Density, minimum direct gap and mean nearest-neighbour distance of crystals that contain lithium

The density, minimum direct gap and mean nearest-neighbour distance of 12 crystals that contain lithium follow. They were calculated with Quantum ESPRESSO, using AM05. The mass column needs no calculation. The formula fixes it.

```
crystal                density (g/cm³)  mean atomic mass (u)  minimum direct gap (eV)  mean nearest-neighbour distance (Å)
Li2NbBiO6 (R-3)                   6.04                 41.18                     1.70                               1.9831
Li2TaNbO6 (R-3)                   5.98                 38.37                     2.98                               1.9880
BaLiBi (P-6m2)                    5.93                117.75                     0.34                               3.1091
LiCoO2 (R-3m)                     5.12                 24.47                     1.10                               1.9535
LiZnAs (half-Heusler)             4.80                 49.08                     0.68                               2.5475
BaLiP (P-6m2)                     3.91                 58.41                     0.66                               2.8133
LiNbO3 (P4mm)                     3.90                 29.57                     2.62                               1.9238
CsLiS (P4/nmm)                    3.64                 57.30                     2.77                               2.8415
Cs2LiInCl6 (Fm-3m)                3.56                 60.03                     2.88                               2.7726
LiO (P6_3/mmc)                    2.33                 11.47                     2.13                               1.7943
CaLiP (P-62m)                     2.27                 26.00                     1.29                               2.7427
LiN3 (R-3m)                       1.79                 12.24                     4.25                               1.4536
```

BaLiBi has the largest mean nearest-neighbour distance in the table, 3.1091 Å. LiN3 has the smallest mean nearest-neighbour distance, 1.4536 Å. The mean nearest-neighbour distance and the mean atomic mass tend to rise together. A larger mean nearest-neighbour distance usually comes with a higher mean atomic mass. Not every pair fits. For CaLiP the mean nearest-neighbour distance is 2.7427 Å and the mean atomic mass is 26.00 u. For Li2NbBiO6 they are 1.9831 Å and 41.18 u. The mean atomic mass of CaLiP is lower, although its mean nearest-neighbour distance is larger. Likewise, the mean nearest-neighbour distance of CsLiS, 2.8415 Å, is larger than that of Cs2LiInCl6, 2.7726 Å. The mean atomic mass of CsLiS is lower, however: 57.30 u compared with 60.03 u.

Whether each crystal can be made remains open. Some appear only on paper.